The following table gathers 12 crystals that contain nickel, together with their degree of spin polarisation near the Fermi level, maximum atomic spin moment and Fermi velocity as calculated at the PBE level in SIESTA 5.4.2. The mean atomic mass is included for comparison. It follows from the formula rather than from any calculation.

```
crystal            degree of spin polarisation (%)  max. spin moment of an atom (μB)  mean atomic mass (u)  mean Fermi velocity (×10⁵ m/s)
Ni3Sn (R-3m)                                 62.50                               0.7                 73.70                            1.74
FeNiPdPt (P2/m)                              66.84                               3.2                104.01                            2.81
Ni2PdPt (P2/m)                               73.51                               0.9                104.72                            2.51
CoNi2Pt (R3m)                                72.78                               1.8                 92.85                            2.88
NiCuIr2 (P-6m2)                              17.84                               0.8                126.67                            2.33
NiPt (R-3m)                                  69.28                               0.8                126.89                            3.22
CrNiTe2 (P-3m1)                              30.60                               3.1                 91.47                            3.75
FeNi2Pt (P2/m)                               67.91                               3.0                 92.08                            2.80
MnGaNi2 (Heusler)                            35.03                               3.5                 60.51                            4.32
Co2NiPd (Pmmm)                               77.70                               1.8                 70.74                            2.61
NiPt (WC type)                               76.56                               0.8                126.89                            2.36
CoNiPt2 (Pmmm)                               59.99                               2.0                126.95                            3.08
```

As for the maximum atomic spin moment, the two ends of the range are marked by MnGaNi2 with 3.5 μB and by Ni3Sn with 0.7 μB. Crystals with a higher Fermi velocity tend to have a larger maximum atomic spin moment as well. Contrary to this tendency, NiPt (R-3m) has a higher Fermi velocity than FeNi2Pt (3.22 ×10⁵ m/s against 2.80 ×10⁵ m/s), while its maximum atomic spin moment is smaller (0.8 μB against 3.0 μB). A further exception is CoNiPt2. Its Fermi velocity of 3.08 ×10⁵ m/s is higher than that of FeNiPdPt, which has 2.81 ×10⁵ m/s, but its maximum atomic spin moment is smaller, at 2.0 μB compared with 3.2 μB.